Using r2SCAN+rVV10 in the unnamed code, we calculated the density, formation energy and volume per atom of 6 crystals that contain platinum, which the table below summarizes.

```
crystal	density (g/cm³)	formation energy (eV/atom)	volume per atom (Å³)
Ni3PtSi4 (Pm)	7.945	-0.53	12.63
NiCu2Pt (P4/mmm)	13.075	-0.06	12.09
AuPt (WC type)	20.157	0.05	16.15
NbPtSe4 (P2/m)	7.387	-0.57	22.62
Pt2Mo2Te7Se (Pm)	8.339	-0.29	25.79
Pd5PtC2 (C2)	11.943	0.16	13.06
```

A higher formation energy is, in most cases, accompanied by a higher density. Compared with NiCu2Pt, Pd5PtC2 has a higher formation energy (0.16 eV/atom against −0.06 eV/atom) but a lower density (11.943 g/cm³ against 13.075 g/cm³), contrary to the trend. Values of the formation energy lie between −0.57 eV/atom, for NbPtSe4, and 0.16 eV/atom, for Pd5PtC2.